Films with (110) faces compared by minimum direct gap, mean nearest-neighbour distance and ionisation energy

Below are 11 films with (110) faces with their minimum direct gap, mean nearest-neighbour distance and ionisation energy. The values come from PBE calculations in VASP.

```
crystal	crystal structure	film	minimum direct gap (eV)	mean nearest-neighbour distance (Å)	ionisation energy (eV)
Al2B5N7(110)	–	9 Å, Al at the surface	0.17	1.60	2.790
Pb2TeS(110)	P4/mmm	12.6 Å	0.69	2.91	4.539
InAlN2(110)	I-42d	5.0 Å	0.71	1.90	4.985
AlAs(110)	zinc blende	6.0 Å	0.59	2.47	5.358
GaInN2(110)	I-42d	3.4 Å	1.71	1.91	5.530
CdSe(110)	zinc blende	11.0 Å	1.20	2.64	5.685
Cs2PtI2Br4(110)	–	8 Å, I at the surface	1.04	2.82	5.730
LiAgF2(110)	I-42d	5.5 Å	2.38	1.90	6.232
Y2Si2SO6(110)	–	11 Å, S at the surface	4.40	1.78	6.621
Si4SO7(110)	–	12 Å, S at the surface	3.11	1.80	7.110
TiO2(110)	I4_1/amd	5.4 Å	2.82	1.82	7.259
```

The minimum direct gap ranges from 0.17 eV for Al2B5N7(110) to 4.40 eV for Y2Si2SO6(110). On the whole, the minimum direct gap is larger where the ionisation energy is higher. Cs2PtI2Br4(110) and GaInN2(110) go against this: Cs2PtI2Br4(110) has the higher ionisation energy (5.730 eV against 5.530 eV), yet its minimum direct gap is smaller (1.04 eV against 1.71 eV). TiO2(110) and Y2Si2SO6(110) are a further exception. TiO2(110) has the higher ionisation energy (7.259 eV against 6.621 eV), yet its minimum direct gap of 2.82 eV is smaller than that of Y2Si2SO6(110), which is 4.40 eV. Averaged over the 3 crystals that contain oxygen, the minimum direct gap is 3.44 eV, against 1.06 eV for the rest.